## Elastic constant C12, shear modulus and mean nearest-neighbour distance for a set of crystals of two elements

This table lists 9 crystals of two elements with their elastic constant C12, shear modulus and mean nearest-neighbour distance. All values were calculated with SevenNet-0 in SevenNet.

```
crystal             C12 (GPa)  shear modulus (GPa)  mean nearest-neighbour distance (Å)
NiRu5 (P-6m2)          265.84                26.20                                 2.59
TiO2 (I4_1/amd)        155.03                49.00                                 1.95
Zn3W (Cu3Au type)      124.19                35.78                                 2.74
CoCu7 (P-6m2)          112.96                28.57                                 2.37
V3Sb7 (Im-3m)           57.91                19.66                                 2.83
Mg3P2 (P-3m1)           56.22                28.65                                 2.59
YZn (CsCl type)         46.89                20.30                                 3.10
HgSe (zinc blende)      38.45                 9.10                                 2.72
InGe (zinc blende)      37.13                12.31                                 2.70
```

Sorting by shear modulus brings out a trend: the elastic constant C12 is mostly higher where the shear modulus is higher, even if not in every case. Not every pair follows this. Zn3W has a higher shear modulus than NiRu5, 35.78 GPa against 26.20 GPa, yet its elastic constant C12 is lower: 124.19 GPa against 265.84 GPa.